**Transverse speed of sound, bulk modulus, shear modulus and formation energy across crystals of space group P3m1**

This entry covers 17 crystals of space group P3m1. Their transverse speed of sound, bulk modulus, shear modulus and formation energy come from PET-MAD-S 1.6 calculations run in UPET.

```
crystal	transverse speed of sound (km/s)	bulk modulus (GPa)	shear modulus (GPa)	formation energy (eV/atom)
InHgPt	1.043	93	13.82	-0.3046
HgZnTe2	1.433	42	13.93	-0.3778
Cd6TeSe3S2	1.703	49	15.49	-0.7352
Mg2HgTe2S	1.759	42	15.04	-0.8711
Mg5Hg3SeS7	1.979	55	17.09	-1.1044
VGe2B	2.359	79	31.56	0.4031
MgZn6HgS8	2.495	69	27.23	-0.9862
Zn8Se3S5	2.641	69	32.10	-0.9540
Al3GaSb2As2	2.747	59	32.65	-0.3612
Y3ScIn4B4N12	3.039	88	50.32	-0.5643
Al2Ga4As3N3	3.273	104	54.59	-0.4081
Ga2BP3	4.162	100	67.65	-0.2947
SiSnC2	4.750	173	119.34	0.3708
Mo3Si5C8	4.773	211	110.26	0.0875
AlB3AsP3	5.288	119	93.47	-0.2434
AlB5As2P4	5.344	129	103.24	-0.1744
B3P2N	6.927	203	146.64	-0.3214
```

VGe2B has the highest formation energy in the table, at 0.4031 eV/atom, and Mg5Hg3SeS7 the lowest, at −1.1044 eV/atom. A higher formation energy tends to come with a higher bulk modulus in this table. It does not hold for VGe2B and B3P2N. Here the crystal with the higher formation energy, VGe2B (0.4031 eV/atom against −0.3214 eV/atom), is also the one whose bulk modulus is lower (79 GPa against 203 GPa). The same break in the trend shows up for HgZnTe2 and MgZn6HgS8. Although HgZnTe2 has the higher formation energy of the two (−0.3778 eV/atom versus −0.9862 eV/atom), its bulk modulus (42 GPa) is lower than that of MgZn6HgS8 (69 GPa). For the 5 crystals that contain sulfur, the mean formation energy is −0.9302 eV/atom, while the other crystals average −0.1824 eV/atom. Whether all of these crystals can be made is not something these calculations show. A few of them exist only on paper.